### A table of films with (110) faces with their electron affinity, mean nearest-neighbour distance, band gap and ionisation energy

Let us work through a set of 8 films with (110) faces. Their electron affinity, mean nearest-neighbour distance, band gap and ionisation energy were calculated with SIESTA 5.4.2 at the RPBE level and are listed below.

| crystal | crystal structure | film | electron affinity (eV) | mean nearest-neighbour distance (Å) | band gap (eV) | ionisation energy (eV) |
|---|---|---|---|---|---|---|
| ZrSiO4(110) | I4_1/amd | 7.0 Å | 3.538 | 1.75 | 3.953 | 7.5 |
| AlN(110) | zinc blende | 10.9 Å | 2.933 | 1.87 | 2.594 | 5.5 |
| SiGeO4(110) | I4_1md | 6.5 Å | 5.761 | 1.80 | 2.466 | 8.2 |
| TiO2(110) | rutile | 6.6 Å | 4.857 | 1.87 | 2.277 | 7.1 |
| Sn4PbTe5(110) | I4/mmm | 12.9 Å | 3.410 | 3.07 | 0.757 | 4.2 |
| LuN(110) | rock salt | 10.1 Å | 2.022 | 2.26 | 0.487 | 2.5 |
| BSb(110) | zinc blende | 7.4 Å | 4.256 | 2.27 | 0.385 | 4.6 |
| KNaAu2(110) | P4/mmm | 5.3 Å | 2.564 | 3.15 | 0.218 | 2.8 |

The electron affinity ranges from 2.022 eV for LuN(110) up to 5.761 eV for SiGeO4(110). There is a clear tendency here: where the electron affinity is larger, the ionisation energy is usually higher too. An exception appears with TiO2(110) and ZrSiO4(110). Although TiO2(110) has the larger electron affinity (4.857 eV against 3.538 eV), its ionisation energy of 7.1 eV is lower than the 7.5 eV of ZrSiO4(110). If we pick out the 3 crystals that contain oxygen, their mean electron affinity is 4.719 eV, compared with 3.037 eV for the remaining ones.